# Crystals of space group Pm-3m that contain tellurium: mean nearest-neighbour distance, density and band gap

The table below lists the mean nearest-neighbour distance, density and band gap of 8 crystals of space group Pm-3m that contain tellurium, calculated with AM05 in Quantum ESPRESSO. The formula alone determines the mean atomic mass, so that column is not a result of the calculations.

```
crystal   mean atomic mass (u)  mean nearest-neighbour distance (Å)  density (g/cm³)  band gap (eV)
Na3TeF                    43.1                               2.5525             3.42           2.13
K3TeF                     52.8                               2.8521             3.00           2.46
Mg4TeSe3                  57.7                               2.7940             4.39           1.27
Ca4TeSe3                  65.6                               3.0017             4.03           1.80
Zn4TeSe3                  78.3                               2.6894             6.68           0.00
Rb3TeF                    80.6                               3.0036             3.92           2.14
Cs3TeF                   109.1                               3.1631             4.54           2.21
Te                       127.6                               3.1563             6.74           0.00
```

There is a clear tendency in the table. Crystals whose density is higher usually have a mean atomic mass that is higher. One pair that goes against it is Mg4TeSe3 (density 4.39 g/cm³, mean atomic mass 57.7 u) and Rb3TeF (density 3.92 g/cm³, mean atomic mass 80.6 u). Mg4TeSe3 has the higher density, yet its mean atomic mass is lower. Although the atoms of Rb3TeF are heavier than those of Mg4TeSe3, it is the less dense of the two, because its volume per atom of 34.146 Å³ is larger than the 21.811 Å³ of Mg4TeSe3. Here a step down the group does not always shift the density the same way: Na3TeF 3.42 g/cm³, K3TeF 3.00 g/cm³, Rb3TeF 3.92 g/cm³, Cs3TeF 4.54 g/cm³.